### Table of Young's modulus, volume per atom, transverse speed of sound and Poisson's ratio for crystals that contain gallium

This table holds 11 crystals that contain gallium. For each one it gives the Young's modulus, volume per atom, transverse speed of sound and Poisson's ratio, as calculated with PET-OMAD-S in UPET.

```
crystal              Young's modulus (GPa)  volume per atom (Å³)  transverse speed of sound (km/s)  Poisson's ratio
Sc2Al3Ga (R-3m)                     146.70                 17.43                               4.0           0.2045
Al4GaInP6 (C222)                    101.90                 21.14                               3.6           0.2850
GaInAsP (Pm)                         83.60                 23.96                               2.5           0.2812
LuYGaN3 (P3m1)                      142.48                 12.13                               2.5           0.3677
GaBSb2 (P3m1)                        90.36                 22.71                               2.5           0.2760
Ta3Nb3GaPt (R3)                     196.22                 16.86                               2.4           0.3221
AlGa3In2Sb6 (P31m)                   58.02                 30.57                               2.0           0.2850
GaInSb2 (R3m)                        58.54                 31.58                               2.0           0.2766
Ga2CuAgSe4 (Aem2)                    56.61                 23.03                               1.9           0.3428
GaInSeS (P2_1)                       48.80                 22.63                               1.9           0.2275
Ga3InTl4Se8 (P-42m)                  37.02                 25.81                               1.4           0.2928
```

As a rule, the transverse speed of sound is higher where the Young's modulus is higher. The rule does not always hold. Compare Ta3Nb3GaPt and Al4GaInP6: Young's modulus 196.22 GPa and 101.90 GPa, transverse speed of sound 2.4 km/s and 3.6 km/s. Here the crystal with the higher Young's modulus has the lower transverse speed of sound, against the trend. Split the table in two. The 3 crystals that contain aluminium have a mean transverse speed of sound of 3.2 km/s. The remaining ones average 2.1 km/s.